Results for aluminium vacancies: calculated maximum gap near the Fermi level and maximum atomic spin moment

The 9 aluminium vacancies considered here were each calculated with PBE, using CP2K 2026.2, and their maximum gap near the Fermi level and maximum atomic spin moment are collected in the table. Structural relaxation was carried out beforehand with a different method, PBEsol.

```
crystal,crystal structure,defect,max. gap near the Fermi level (eV),max. spin moment of an atom (μB)
GaAl3N4,P-42m,"Al vacancy (site 1 of 2), −3% biaxial strain in the (001) plane, cell of 31 atoms",2.290,0.701
AlP,wurtzite,"Al vacancy, cell of 47 atoms",1.668,0.583
Al2O3,R-3c,"Al vacancy, cell of 39 atoms",5.668,0.475
Al3GaO6,R3,"Al vacancy (site 2 of 3), cell of 39 atoms",4.382,0.462
LaYAl2O6,R32,"Al vacancy, cell of 39 atoms",4.577,0.460
Al2GaInO6,R3,"Al vacancy (site 2 of 2), cell of 39 atoms",2.718,0.457
ScAlO3,R3c,"Al vacancy, cell of 39 atoms",4.327,0.450
Al4SbAs3,P3m1,"Al vacancy (site 1 of 4), cell of 31 atoms",0.719,0.439
AlGaO3,R32,"Al vacancy, cell of 39 atoms",3.746,0.437
```

No clear relation between maximum atomic spin moment and maximum gap near the Fermi level is apparent in this table. Of all entries, the Al vacancy in GaAl3N4 has the largest maximum atomic spin moment and the Al vacancy in AlGaO3 the smallest maximum atomic spin moment, at 0.701 μB and 0.437 μB respectively.